For 7 point defects in crystals that contain oxygen, the maximum atomic spin moment and gap between filled and empty levels were calculated in VASP 6.6.1 at the HSE06 level and are listed in the table. The geometries used here were relaxed with PBE in a separate step.

```
crystal  crystal structure                                                                     defect  max. spin moment of an atom (μB)  gap between filled and empty levels (eV)
Zr3HfO8               Amm2                                                 Lu-doped, cell of 24 atoms                               0.1                                       0.0
ZrTi3O8                 P1                                          Li interstitial, cell of 25 atoms                               0.7                                       0.5
La2O3                P-3m1  Li interstitial, +1% biaxial strain in the (0001) plane, cell of 31 atoms                               0.1                                       0.2
LuTaO4                P2/c                                                 Ir-doped, cell of 24 atoms                               1.2                                       1.5
CrBiO3                 R32                                  O vacancy (2-fold site), cell of 29 atoms                               3.0                                       1.0
SiO2                P3_121                                                 Ga-doped, cell of 27 atoms                               0.3                                       0.2
V2MoO8                   –                                          Sn-doped, sheet, cell of 33 atoms                               0.8                                       2.8
```

There is a general tendency for the gap between filled and empty levels to be larger in crystals where the maximum atomic spin moment is larger. The O vacancy in CrBiO3 goes against this tendency. Its maximum atomic spin moment is larger than that of Sn-doped V2MoO8 (3.0 μB against 0.8 μB), yet its gap between filled and empty levels is smaller (1.0 eV against 2.8 eV). Sn-doped V2MoO8 has the largest gap between filled and empty levels, at 2.8 eV. Lu-doped Zr3HfO8 has the smallest, at 0.0 eV.